## Results for crystals that contain hafnium: minimum direct gaps

For 9 crystals that contain hafnium, the minimum direct gaps come from calculations with r2SCAN in VASP. The table collects them. Relaxation of the structures was done earlier, with PBEsol. The formula alone gives the mean atomic mass. No calculation was needed for it.

| crystal | structure | mean atomic mass (u) | minimum direct gap (eV) |
|---|---|---|---|
| HfTi2Pb3O9 | Cmmm | 69 | 2.50 |
| HfSiO4 | P4/nbm | 45 | 4.64 |
| SrHf2SnO6 | P4/mmm | 66 | 3.23 |
| KLaHfPbO6 | F-43m | 66 | 3.29 |
| Zr3HfO8 | P4/mmm | 48 | 3.95 |
| KHf2BiO6 | Pmm2 | 70 | 3.92 |
| ZrHf2TiO8 | P-42m | 52 | 3.91 |
| Hf2SnO6 | P-3m1 | 64 | 3.71 |
| HfSi2O6 | C222 | 37 | 5.73 |

The largest minimum direct gap belongs to HfSi2O6, at 5.73 eV. The smallest belongs to HfTi2Pb3O9, at 2.50 eV. The mean atomic mass and the minimum direct gap tend to move in opposite directions. A higher mean atomic mass usually comes with a smaller minimum direct gap.

An exception to the trend: KHf2BiO6 has a higher mean atomic mass than SrHf2SnO6 (70 u against 66 u), but a larger minimum direct gap (3.92 eV against 3.23 eV). Compare HfTi2Pb3O9 (mean atomic mass 69 u, minimum direct gap 2.50 eV) with KHf2BiO6 (mean atomic mass 70 u, minimum direct gap 3.92 eV). The mean atomic masses nearly match, the minimum direct gaps do not. Not every crystal here is known to exist. Some are only hypothetical, and the calculations cannot tell which can be made.